For each of 8 crystals that contain sodium, the table gives the density, formation energy and minimum optical phonon frequency as calculated with HSE06 in the unnamed code.

```
crystal             density (g/cm³)  formation energy (eV/atom)  min. optical phonon at Γ (cm⁻¹)
NaZn2AlTe4 (I-42m)             4.55                      -0.677                               43
BaNaZr2O6 (P4/mmm)             5.04                      -2.839                              -50
NaAlTe2 (I-42d)                3.72                      -0.826                               40
NaGa2AgTe4 (I-4)               4.97                      -0.538                               29
BaNaTi2O6 (P4/mmm)             4.86                      -2.679                             -143
BaNaTa2O6 (P4/mmm)             7.92                      -2.836                               56
Na3N (ReO3 type)               1.33                       0.333                              104
NaNbO3 (P4mm)                  4.40                      -2.571                               21
```

The density is highest for BaNaTa2O6 (7.92 g/cm³) and lowest for Na3N (1.33 g/cm³). Where the density is higher, the formation energy is mostly lower. Against this trend, NaGa2AgTe4 has a formation energy of -0.538 eV/atom, which is higher than the -2.571 eV/atom of NaNbO3, although its density of 4.97 g/cm³ is higher than the 4.40 g/cm³ of NaNbO3. A note on the table: I print imaginary phonon frequencies with a minus sign. If any row contains one, the structure is not stable in this form. The calculations here do not establish that each crystal can be made. A few of them exist only on paper.